Here we compare 12 films that contain fluorine by their electron affinity, surface energy, minimum direct gap and ionisation energy. The values are not measured but calculated, with LDA in VASP.

| crystal | crystal structure | film | electron affinity (eV) | surface energy (J/m²) | minimum direct gap (eV) | ionisation energy (eV) |
|---|---|---|---|---|---|---|
| SrF2(110) | fluorite | 10.0 Å | 1.1 | 0.721 | 5.693 | 6.758 |
| Cs2NaScF6(110) | Fm-3m | 12.1 Å | 1.9 | 0.484 | 6.090 | 8.032 |
| CdF2(110) | fluorite | 5.6 Å | 4.6 | 0.783 | 3.065 | 7.416 |
| ZnCdPF(11-20) | P-6m2 | 6.1 Å | 4.7 | 0.505 | 1.361 | 5.661 |
| Sr2CaF6(11-20) | P-3m1 | 3.9 Å | 1.4 | 0.642 | 6.027 | 7.407 |
| RbF(001) | rock salt | 13.7 Å | 0.9 | 0.233 | 5.277 | 6.080 |
| ZnHgF4(100) | Cmmm | 3.5 Å | 6.6 | 0.567 | 0.699 | 7.329 |
| RbGaF4(100) | I-4m2 | 3.7 Å | 3.5 | 0.251 | 4.674 | 7.994 |
| LiF(001) | rock salt | 9.8 Å | 0.9 | 0.487 | 7.238 | 8.006 |
| PbClF(100) | P4/nmm | 8.0 Å | 3.2 | 0.411 | 3.718 | 6.816 |
| MgF2(001) | rutile | 7.5 Å | 2.0 | 1.292 | 6.007 | 7.993 |
| RbLaF4(11-20) | R-3m | 8.3 Å | 1.3 | 0.499 | 5.950 | 7.289 |

Looking down the column for minimum direct gap, we find the largest value for LiF(001) (7.238 eV) and the smallest for ZnHgF4(100) (0.699 eV). Crystals with a larger electron affinity mostly have a smaller minimum direct gap. An exception is Cs2NaScF6(110): its electron affinity is larger than that of RbF(001) (1.9 eV against 0.9 eV), yet its minimum direct gap is larger (6.090 eV against 5.277 eV).